**Crystals of four elements and their calculated volume per atom, elastic constant C44 and Poisson's ratio**

The table below lists the volume per atom, elastic constant C44 and Poisson's ratio of 11 crystals of four elements, all calculated with PBEsol in VASP.

| crystal | structure | volume per atom (Å³) | C44 (GPa) | Poisson's ratio |
|---|---|---|---|---|
| CsTiTlBr6 | P3m1 | 32.023 | 1 | 0.3447 |
| BaTaNO2 | P4/mmm | 13.738 | 122 | 0.2321 |
| Sr3LiAsO6 | R-3c | 12.947 | 48 | 0.2681 |
| Y2ScInN4 | I-4m2 | 13.166 | 103 | 0.2468 |
| Ca2ZnWO6 | Fm-3m | 12.017 | 41 | 0.3515 |
| Al2NiAgRu | I4mm | 13.425 | 97 | 0.2858 |
| GeSnTeSe | R3m | 26.372 | 40 | 0.2271 |
| Cd3HgTe2S2 | P3m1 | 29.482 | 12 | 0.3686 |
| Y2AlInN4 | P-4m2 | 14.652 | 44 | 0.3446 |
| GaIn5SbP5 | P3m1 | 25.904 | 24 | 0.2935 |
| ScAl2InN4 | P4/mmm | 10.343 | 186 | 0.2183 |

Of all the crystals in the table, Cd3HgTe2S2 shows the highest Poisson's ratio (0.3686) and ScAl2InN4 the lowest (0.2183). There is a general tendency for the elastic constant C44 to be lower in crystals whose Poisson's ratio is higher. Al2NiAgRu and GeSnTeSe go against this: Al2NiAgRu has the higher Poisson's ratio of the two (0.2858 against 0.2271), yet its elastic constant C44 is higher (97 GPa against 40 GPa). The comparison of Ca2ZnWO6 with GaIn5SbP5 yields an exception too, because the Poisson's ratio of Ca2ZnWO6 is higher (0.3515 against 0.2935) and yet its elastic constant C44 is higher, 41 GPa as opposed to 24 GPa for GaIn5SbP5.